Carbon vacancies in crystals that contain carbon: defect formation energy and density of states near the Fermi level

Below are 13 carbon vacancies in crystals that contain carbon with their defect formation energy and density of states near the Fermi level. All values come from PBE calculations run in Quantum ESPRESSO 7.5.

```
crystal    crystal structure                                               defect  defect formation energy (eV)  DOS within 0.4 eV of the Fermi level (states/eV per atom)
Si5Ge2C3                P3m1            C vacancy (site 2 of 3), cell of 29 atoms                         -1.63                                                       0.21
KAgMo2C2               P-6m2                          C vacancy, cell of 23 atoms                          0.86                                                       0.67
Si7C                   P-43m                          C vacancy, cell of 31 atoms                          3.23                                                       0.26
NbSi5C6                 P3m1            C vacancy (site 2 of 6), cell of 47 atoms                          3.13                                                       0.23
MoSiC2                P6_3mc  C vacancy (next to 3 Mo and 1 Si), cell of 31 atoms                         -0.03                                                       0.47
ScTaInC                P-6m2                          C vacancy, cell of 31 atoms                          3.03                                                       0.45
ZrTaC2                  R-3m                          C vacancy, cell of 27 atoms                          0.76                                                       0.27
Ti3CN2                 P-3m1                          C vacancy, cell of 23 atoms                          1.07                                                       0.39
ZrHfCN                   R3m                          C vacancy, cell of 27 atoms                          1.77                                                       0.27
Zr4C3N                 Pm-3m                          C vacancy, cell of 31 atoms                          1.20                                                       0.23
Si3GeSnC3               Pmm2            C vacancy (3-fold site), cell of 31 atoms                          1.73                                                       0.17
TaSiC2                  P3m1           C vacancy (next to 4 Ta), cell of 31 atoms                          0.54                                                       0.23
Ti4Al2CN               P-3m1                          C vacancy, cell of 31 atoms                          2.86                                                       0.53
```

Across the table the density of states near the Fermi level ranges from 0.17 states/eV per atom for the C vacancy in Si3GeSnC3 to 0.67 states/eV per atom for the C vacancy in KAgMo2C2. In this set, the density of states near the Fermi level does not follow the defect formation energy in any clear way. The 6 crystals that contain silicon have a mean density of states near the Fermi level of 0.26 states/eV per atom, the others one of 0.40 states/eV per atom.

Only neutral defects are considered. Their energies assume atoms are exchanged with the pure elements.